Calculated linear thermal expansion coefficient at 300 K, entropy at 298 K and Debye temperature of crystals of space group R3m

For 16 crystals of space group R3m, we calculated the linear thermal expansion coefficient at 300 K, entropy at 298 K and Debye temperature with PET-OMAD-S in UPET 0.3.1, and the results are collected in the table below.

```
crystal,linear thermal expansion at 300 K (×10⁻⁶/K),entropy at 298 K (J/(K·mol of atoms)),elastic Debye temperature (K)
GaAlN2,3.70,13.40,710
B2SbAs,4.49,19.14,497
Si7Ge,2.57,21.38,512
Si3Ge,3.38,22.77,470
AlBAs2,4.89,22.92,427
Al3InP4,3.42,24.12,418
ZnCdO2,3.45,26.30,282
Al2SbAs,3.76,30.48,312
Al3InAs4,4.45,30.91,313
CdZnS2,5.64,32.78,272
MgHgS2,1.37,35.05,203
GaIn3As3P,6.00,36.43,254
ZnCdSe2,6.05,39.58,221
In2SbAs,4.41,41.69,208
GeTe,11.94,44.00,231
CdPbTeSe,32.53,50.30,180
```

- With few exceptions, the entropy at 298 K is lower where the Debye temperature is higher.
- One departure from this trend involves GeTe and MgHgS2: although the Debye temperature of GeTe is higher (231 K versus 203 K), its entropy at 298 K, 44.00 J/(K·mol of atoms), is higher than that of MgHgS2, 35.05 J/(K·mol of atoms).
- Nor does the tendency hold for Al3InAs4 and ZnCdO2. Here the Debye temperature of Al3InAs4, 313 K, is higher than the 282 K of ZnCdO2, but the corresponding entropy at 298 K values are 30.91 J/(K·mol of atoms) and 26.30 J/(K·mol of atoms), so the entropy at 298 K of Al3InAs4 is higher.